All values in the table below are results of calculations with WC in FLEUR MaX-R8.1. They give the maximum atomic spin moment, degree of spin polarisation near the Fermi level and density of states near the Fermi level of 18 crystals that contain cobalt. The structures used here are those obtained earlier by relaxation with PBE.

| crystal | structure | max. spin moment of an atom (μB) | degree of spin polarisation (%) | DOS within 0.2 eV of the Fermi level (states/eV per atom) |
|---|---|---|---|---|
| Al2CoCu | P4/mmm | 0.47 | 0 | 0.40 |
| Al4CoNi2Ru | R-3m | 0.69 | 10 | 0.51 |
| Co2Te3 | R-3 | 0.75 | 25 | 0.72 |
| MnCoB2 | Amm2 | 1.53 | 32 | 0.74 |
| Mn3Co2Ni | P4/mmm | 3.19 | 58 | 0.82 |
| Gd2AlCo2As | P4mm | 7.00 | 33 | 0.88 |
| Fe3Co2Pd5 | C2/m | 3.04 | 68 | 0.91 |
| GaCoW2 | Heusler | 1.10 | 48 | 0.93 |
| VCo2Si | Heusler | 1.01 | 37 | 0.98 |
| InCoAu2Bi | P3m1 | 1.74 | 57 | 1.01 |
| CoCu | WC type | 1.63 | 66 | 1.02 |
| Co2NiCu3 | P4/mmm | 1.72 | 61 | 1.10 |
| Co6RuW | P-6m2 | 0.68 | 14 | 1.11 |
| FeCo3Ni4 | P2/m | 2.66 | 71 | 1.13 |
| Co4PdPt | R-3m | 1.91 | 59 | 1.14 |
| Co2NiCu | I4/mmm | 1.72 | 73 | 1.20 |
| TiTaCo6 | P4/mmm | 1.03 | 48 | 1.21 |
| CoRu | CsCl type | 1.39 | 49 | 1.74 |

With respect to the maximum atomic spin moment, the extremes are Gd2AlCo2As at 7.00 μB and Al2CoCu at 0.47 μB. A larger maximum atomic spin moment goes, as a rule, with a higher degree of spin polarisation near the Fermi level. An exception is Gd2AlCo2As compared with CoCu. Although Gd2AlCo2As has the larger maximum atomic spin moment, 7.00 μB against 1.63 μB, its degree of spin polarisation near the Fermi level of 33 % is lower than the 66 % of CoCu.